For 9 point defects in crystals that contain sulfur, distance to the site's neighbours and change in volume per atom were calculated with SevenNet-l3i5 in SevenNet and are given in the table.

```
crystal     crystal structure                                           defect  mean distance to neighbours (Å)  change in volume (%)
TiNiBi2S6                  R3                       Hg-doped, cell of 40 atoms                           3.0234                 -1.13
MgIn2S4                spinel                       Ag-doped, cell of 28 atoms                           2.5425                  0.37
ZnS                  wurtzite                       Ta-doped, cell of 36 atoms                           2.3862                  1.23
LiGdSO                 P4/nmm  25% Zn, −0.5% biaxial strain in the (001) plane                           2.5710                  1.07
Ga2CuAsS2               I-4m2                       In-doped, cell of 30 atoms                           2.5736                  1.63
TaBiSN2                 P-6m2                       Cd-doped, cell of 30 atoms                           2.3777                 -0.77
ReMoTe2S2                Imm2                                         12.5% As                           2.7152                 -0.95
Cr4AlCuS8               F-43m                       Sn-doped, cell of 28 atoms                           2.5952                  2.87
Mg2Zn3CdS6               P3m1                       Bi-doped, cell of 36 atoms                           2.7472                  2.50
```

No clear relation between change in volume per atom and distance to the site's neighbours was found in this table. The largest change in volume per atom was found for Sn-doped Cr4AlCuS8, at 2.87 %. The smallest change in volume per atom was that of Hg-doped TiNiBi2S6, at -1.13 %.